The table lists defect formation energy and maximum atomic spin moment for 13 point defects in crystals that contain manganese. All values were calculated with PBEsol in the unnamed plane-wave code.

\begin{tabular}{lrrrr}
\hline
crystal & crystal structure & defect & defect formation energy (eV) & max. spin moment of an atom (μB) \\
\hline
MnO2 & P4\_2/mnm & O interstitial, cell of 25 atoms & 7.71 & 2.1 \\
MnInO3 & P6\_3/mmc & O vacancy (4-fold site), cell of 29 atoms & 4.26 & 3.3 \\
Mn2FeCuO6 & R3 & O vacancy (3-fold site), cell of 39 atoms & 3.62 & 3.3 \\
MnBi2Se4 & C2/m & Se vacancy (site 3 of 4), cell of 27 atoms & 1.86 & 4.1 \\
CsMnSb & P4/nmm & Mn interstitial, cell of 25 atoms & 1.84 & 3.8 \\
MnZnNi6 & P4/mmm & Ni vacancy (site 1 of 2), cell of 31 atoms & 1.74 & 3.1 \\
MnP & Pnma & P-on-Mn antisite, cell of 32 atoms & 1.48 & 1.4 \\
MnInCu4 & P6\_3mc & Mn-on-In antisite, cell of 36 atoms & 1.27 & 3.9 \\
MnCdTe2 & Cm & Te interstitial, cell of 33 atoms & 1.10 & 4.1 \\
MnPt8 & I4/mmm & Mn-on-Pt antisite (next to 1 Mn and 11 Pt), cell of 27 atoms & 0.62 & 3.7 \\
Mn2Ni3Pt3 & P4mm & Ni-on-Pt antisite (next to 4 Mn, 4 Ni and 4 Pt), cell of 32 atoms & 0.45 & 3.4 \\
MnAlFe2 & Heusler & Fe-on-Mn antisite, cell of 32 atoms & 0.35 & 2.3 \\
MnFe3 & P4/mmm & Fe-on-Mn antisite, cell of 32 atoms & 0.07 & 2.3 \\
\hline
\end{tabular}

The highest defect formation energy is found for the O interstitial in MnO2 (7.71 eV), the lowest for the Fe-on-Mn antisite in MnFe3 (0.07 eV). No clear relation between the maximum atomic spin moment and the defect formation energy is seen in this table. A mean defect formation energy of 5.20 eV is found for the 3 crystals that contain oxygen, against 1.08 eV for the rest.